**Band gap, density and lattice parameter a across crystals of space group P-6m2 that contain arsenic, computed values**

Each of the 10 crystals of space group P-6m2 that contain arsenic in the table was calculated with SCAN in VASP, and the columns give the band gap, density and lattice parameter a that came out.

| crystal | band gap (eV) | density (g/cm³) | a (Å) |
|---|---|---|---|
| LuIn2Bi2As | 0.000 | 6.9 | 4.73 |
| ZnCdAsCl | 0.000 | 4.9 | 4.58 |
| InAsS2 | 0.000 | 4.6 | 3.50 |
| Ni2SbAs | 0.000 | 8.5 | 3.74 |
| Cd4CuAs3 | 0.000 | 7.0 | 4.73 |
| MgCdAsCl | 0.173 | 4.1 | 4.55 |
| K2Be2SbAs | 0.759 | 3.2 | 4.06 |
| Na2Be2SbAs | 0.996 | 3.5 | 3.99 |
| Li6AsP | 1.038 | 2.0 | 4.29 |
| Li2Be2SbAs | 1.053 | 3.6 | 3.94 |

Crystals with a larger band gap tend to have a lower density, though this is not a strict rule. An example that breaks the trend is Li2Be2SbAs, which has a larger band gap than K2Be2SbAs (1.053 eV and 0.759 eV) but a density that is higher (3.6 g/cm³ and 3.2 g/cm³). The band gap falls step by step in the series Li2Be2SbAs 1.053 eV, Na2Be2SbAs 0.996 eV, K2Be2SbAs 0.759 eV, where only one element changes, each time to the one below it in the same group. The mean band gap is 0.936 eV among the 3 crystals that contain beryllium and 0.173 eV among the rest.